### Birefringence, static permittivity, band gap and mean nearest-neighbour distance for a set of crystals of space group P4/nmm

Listed below are 9 crystals of space group P4/nmm with their birefringence, static permittivity, band gap and mean nearest-neighbour distance. The values were calculated in VASP at the PBE+D3(BJ) level.

| crystal | birefringence, extraordinary less ordinary index | static relative permittivity | band gap (eV) | mean nearest-neighbour distance (Å) |
|---|---|---|---|---|
| BiBrO | -0.38 | 40.13 | 2.166 | 2.62 |
| LuIO | -0.21 | 14.56 | 3.241 | 2.56 |
| YIO | -0.19 | 13.04 | 3.413 | 2.61 |
| LaIO | -0.12 | 13.14 | 3.196 | 2.75 |
| LiHO | -0.04 | 7.11 | 4.373 | 1.29 |
| SrHCl | 0.00 | 8.76 | 4.004 | 2.67 |
| CsNaS | 0.00 | 8.86 | 2.651 | 3.06 |
| SrHBr | 0.01 | 9.31 | 3.689 | 2.73 |
| SrHI | 0.02 | 9.03 | 3.091 | 2.79 |

Crystals with a higher static permittivity mostly had a lower birefringence. SrHBr and LiHO went against this. With a static permittivity of 9.31, SrHBr exceeded LiHO, at 7.11, yet the birefringence of SrHBr was 0.01 and thus higher than the -0.04 of LiHO.

The static permittivity showed no steady trend down the group in the series SrHCl 8.76, SrHBr 9.31, SrHI 9.03. Averaged over the 4 crystals that contain hydrogen, the static permittivity was 8.55. For the rest it was 17.95.